Calculated band gap and formation energy of crystals that contain tellurium

For 6 crystals that contain tellurium, the band gap and formation energy were computed with PBE using Quantum ESPRESSO, and the results are given in the table. Unlike the other columns, the mean atomic mass is derived from the formula rather than from the calculations.

```
crystal              band gap (eV)  mean atomic mass (u)  formation energy (eV/atom)
Hf2TeSO10 (Pmc2_1)           1.656                 48.33                     −1.9659
Sn3Te2S (P-3m1)              0.000                107.23                     −0.3139
La2Te2BrCl (Pmc2_1)          0.753                108.06                     −1.9019
CdHg4TeS4 (R3m)              0.000                117.06                     −0.2086
Cd5HgTe6 (C2/m)              0.000                127.35                     −0.2439
Hg4Te3S (P-4m2)              0.000                152.15                     −0.1245
```

As a rule, though with some exceptions, the mean atomic mass is higher for crystals whose formation energy is higher. The tendency does not hold for Sn3Te2S and La2Te2BrCl: Sn3Te2S has the higher formation energy of the two, −0.3139 eV/atom against −1.9019 eV/atom, but its mean atomic mass, 107.23 u, is lower than that of La2Te2BrCl, 108.06 u. At −0.1245 eV/atom, Hg4Te3S has the highest formation energy in the table, and Hf2TeSO10, at −1.9659 eV/atom, has the lowest. Band gaps calculated with PBE are usually smaller than measured ones.